For 10 point defects in crystals that contain germanium, the defect formation energy and maximum shift of a host atom were calculated with PET-OMat-S, using UPET, and are given below.

```
crystal	crystal structure	defect	defect formation energy (eV)	max. shift of a host atom (Å)
Si4Ge3C	Cm	Cu interstitial, cell of 33 atoms	0.4	1.303
Ti5Ge3N	P6_3/mcm	N-on-Ge antisite, cell of 36 atoms	1.0	0.396
Si2GeC	Cm	Si-on-C antisite (site 3 of 3), cell of 24 atoms	0.3	0.298
Mg2GeSnO6	R3	Mg vacancy (site 1 of 2), cell of 39 atoms	8.4	0.203
W2MoSi4Ge2	Cm	Si vacancy (next to 5 Ge and 5 W), cell of 26 atoms	1.6	0.179
Si2Ge3Sn	P3m1	Ge-on-Sn antisite, cell of 24 atoms	-0.3	0.141
W2MoSi5Ge	Cm	Si vacancy (next to 1 Mo, 5 Si and 4 W), cell of 26 atoms	2.3	0.115
Ca3Al2Ge2	Immm	Ca vacancy (12-fold site), cell of 34 atoms	2.6	0.102
Si3Ge4Sn3	R3m	Ge-on-Si antisite (next to 1 Ge and 3 Si), cell of 30 atoms	-0.2	0.058
Si2GeC3	P3m1	C vacancy (next to 3 Ge and 1 Si), cell of 23 atoms	2.0	0.051
```

Within this table, no clear connection was found between the defect formation energy of a crystal and its maximum shift of a host atom. The maximum shift of a host atom ranged from 0.051 Å for the C vacancy in Si2GeC3 to 1.303 Å for the Cu interstitial in Si4Ge3C. The 3 crystals that contain carbon had a mean maximum shift of a host atom of 0.551 Å, the others one of 0.171 Å.

All defects were taken as neutral, with energies referred to atoms exchanged with the pure elements.